Net spin moment per atom and mean nearest-neighbour distance of crystals that contain nitrogen

The table holds 9 crystals that contain nitrogen. It lists their net spin moment per atom and mean nearest-neighbour distance. Quantum ESPRESSO was used to compute these with PBEsol. The mean atomic mass does not come from the calculations. The formula fixes it.

| crystal | net moment per atom (μB) | mean atomic mass (u) | mean nearest-neighbour distance (Å) |
|---|---|---|---|
| NiN2O6 (Pa-3) | 0.222 | 20 | 1.344 |
| MnNF (Cmmm) | 0.985 | 29 | 1.903 |
| MnN (NiAs type) | 0.870 | 34 | 2.000 |
| Cr4CN3 (Pmmm) | 0.808 | 33 | 2.001 |
| TiCrN2 (Fd-3m) | 0.511 | 32 | 2.062 |
| Mn3SnN (Pm-3m) | 0.514 | 60 | 2.067 |
| TaCrCN (R3m) | 0.491 | 65 | 2.081 |
| TaCrN2 (P-6m2) | 0.179 | 65 | 2.098 |
| ZrNbVN3 (Imm2) | 0.133 | 46 | 2.129 |

ZrNbVN3 has the largest mean nearest-neighbour distance in the table, at 2.129 Å. NiN2O6 has the smallest, at 1.344 Å. The mean nearest-neighbour distance mostly grows with the mean atomic mass. A few crystals may break this pattern. Compare MnN with TiCrN2. The mean atomic mass is higher for MnN, at 34 u against 32 u. The mean nearest-neighbour distance of MnN, 2.000 Å, is nevertheless smaller than that of TiCrN2, 2.062 Å.